## A table of band gaps for crystals that contain oxygen

We calculated the band gaps of 13 crystals that contain oxygen with PBE, using Quantum ESPRESSO, and collected the results in the table. The structures used here come from an earlier relaxation with PBEsol, a different method. Unlike the other columns, the mean atomic mass comes from the chemical formula, not from the calculations.

| crystal | structure | band gap (eV) | mean atomic mass (u) |
|---|---|---|---|
| Sr2ScBiO6 | P4/mmm | 0.0 | 52.52 |
| AgBiO3 | R-3 | 0.0 | 72.97 |
| LiCo2O4 | Imma | 0.0 | 26.97 |
| NiCuO2 | P-4m2 | 0.0 | 38.56 |
| Li2NbBiO6 | Amm2 | 0.4 | 41.18 |
| NiAs2O4 | P4_2/mbc | 0.6 | 38.93 |
| LiBiO3 | R3c | 0.8 | 52.78 |
| NaAuO | Cmme | 1.7 | 78.65 |
| BaSrTi2O6 | Amm2 | 2.0 | 41.67 |
| GeSn3O8 | P3 | 2.2 | 46.40 |
| ZrTiO4 | I-4m2 | 2.3 | 33.85 |
| Li2GeSnN2O2 | Pc | 2.3 | 33.15 |
| Li2TaNbO6 | R-3 | 2.9 | 38.37 |

Mean band gap: 0.3 eV for the 4 crystals that contain bismuth, 1.6 eV for all others. In this table, band gap and mean atomic mass show no clear relation.

Not all of these crystals may be possible to make, and calculations of this kind cannot decide that. Some exist only on paper.